Density of states near the Fermi level and Fermi velocity for a set of crystals that contain cadmium

For 7 crystals that contain cadmium, the density of states near the Fermi level and Fermi velocity were calculated with rSCAN using VASP 6.6.1 and are given below. Relaxation of the crystal structures had been carried out with PBEsol before these calculations. The mean atomic mass follows from the composition and is therefore not a calculated result.

| crystal | structure | DOS within 0.2 eV of the Fermi level (states/eV per atom) | mean Fermi velocity (×10⁵ m/s) | mean atomic mass (u) |
|---|---|---|---|---|
| PrCdHg2 | Heusler | 1.970 | 1.6 | 163.62 |
| PrTl2Cd | Heusler | 1.842 | 1.7 | 165.52 |
| CdPd2Pt | C2/m | 0.785 | 3.5 | 130.08 |
| CdPt | WC type | 0.498 | 7.4 | 153.75 |
| ZnCd2Pt | P4/mmm | 0.323 | 10.3 | 121.32 |
| Cd2TeSe | R-3m | 0.225 | 4.5 | 107.85 |
| CdHgTeSe | Amm2 | 0.191 | 7.8 | 129.89 |

- In most cases, the density of states near the Fermi level is lower where the Fermi velocity is higher.
- One departure is seen for CdPt, whose Fermi velocity of 7.4 ×10⁵ m/s is higher than the 4.5 ×10⁵ m/s of Cd2TeSe, while its density of states near the Fermi level of 0.498 states/eV per atom is higher than the 0.225 states/eV per atom of Cd2TeSe.
- Among the crystals listed, ZnCd2Pt has the highest Fermi velocity, at 10.3 ×10⁵ m/s, and PrCdHg2 the lowest, at 1.6 ×10⁵ m/s.
- Averaged over the 3 crystals that contain platinum, the Fermi velocity is 7.1 ×10⁵ m/s, compared with 3.9 ×10⁵ m/s for the rest of the table.